## Density, band gap and volume per atom for a set of crystals that contain lithium

Below are 20 crystals that contain lithium with their density, band gap and volume per atom, as calculated using the unnamed code with PBE. The mean atomic mass is not a calculated result. It follows directly from the formula.

| crystal | structure | mean atomic mass (u) | density (g/cm³) | band gap (eV) | volume per atom (Å³) |
|---|---|---|---|---|---|
| LiPb | CsCl type | 107.1 | 7.828 | 0.0 | 22.7 |
| LiYTa | P6_3/mmc | 92.3 | 7.248 | 0.0 | 21.1 |
| SrLi4Pb3N4 | I-42m | 66.1 | 6.232 | 0.0 | 17.6 |
| Li4MgBi3 | I4/mmm | 84.9 | 6.085 | 0.0 | 23.2 |
| LiAgO | R3m | 43.6 | 5.891 | 0.0 | 12.3 |
| LiBiS2 | R-3m | 70.0 | 5.342 | 1.4 | 21.8 |
| LiSbSe2 | Cmme | 71.7 | 5.043 | 0.0 | 23.6 |
| LiLaZrTiO6 | P2/m | 38.1 | 4.998 | 2.0 | 12.7 |
| LiLaTiO4 | P4/nmm | 36.8 | 4.885 | 2.4 | 12.5 |
| Li4MnCo3O8 | C2/m | 24.2 | 4.763 | 0.0 | 8.4 |
| Li4MnCo3O8 | P2/m | 24.2 | 4.720 | 0.0 | 8.5 |
| LiAgF2 | Pmn2_1 | 38.2 | 4.661 | 1.3 | 13.6 |
| LiTiO2 | I4_1/amd | 21.7 | 4.099 | 0.0 | 8.8 |
| Na8Li3InPb4 | P-6m2 | 71.8 | 4.001 | 0.0 | 29.8 |
| Li5In3O4 | P2 | 36.9 | 3.761 | 0.0 | 16.3 |
| Li2GeO3 | Cmc2_1 | 22.4 | 3.382 | 3.6 | 11.0 |
| Li4Mg3Hg | Im-3m | 37.7 | 3.244 | 0.0 | 19.3 |
| NaLi3Al4O8 | C2 | 17.5 | 2.558 | 4.3 | 11.4 |
| LiAlO2 | P4_12_12 | 16.5 | 2.549 | 4.6 | 10.7 |
| LiAl3 | Cu3Au type | 22.0 | 2.238 | 0.0 | 16.3 |

Of all entries, LiPb has the highest density at 7.828 g/cm³, while LiAl3 has the lowest at 2.238 g/cm³. By and large, mean atomic mass increases along with density across these crystals. Compare LiLaZrTiO6 with Na8Li3InPb4. The density of LiLaZrTiO6 is higher (4.998 g/cm³ against 4.001 g/cm³), yet its mean atomic mass (38.1 u) is lower than that of Na8Li3InPb4 (71.8 u). The lower density of Na8Li3InPb4 despite its heavier atoms comes from the space they occupy, 29.8 Å³ per atom against 12.7 Å³ for LiLaZrTiO6. The 3 crystals that contain aluminium have a mean density of 2.448 g/cm³. The others average 5.070 g/cm³.